The calculations used PET-MAD-S 1.6 as implemented in UPET 0.3.1. They were carried out for 8 crystals of space group P-43m. The table gives the resulting maximum zone-centre phonon frequency without LO shift and formation energy.

```
crystal,"max. phonon at Γ, no LO shift (cm⁻¹)",formation energy (eV/atom)
Sn5C3,502,0.945
Sn7C,443,0.386
Cu4SnAs4,263,0.162
Ta4GeC3,699,0.057
Ga3InAs4,246,-0.409
Ga4PN3,567,-0.426
Zn4Te3Se,189,-0.650
LiGaF4,650,-2.908
```

A crystal's formation energy gives no clear hint of its maximum zone-centre phonon frequency without LO shift in this set. The 3 crystals that contain carbon have a mean maximum zone-centre phonon frequency without LO shift of 548 cm⁻¹. The others have a mean of 383 cm⁻¹.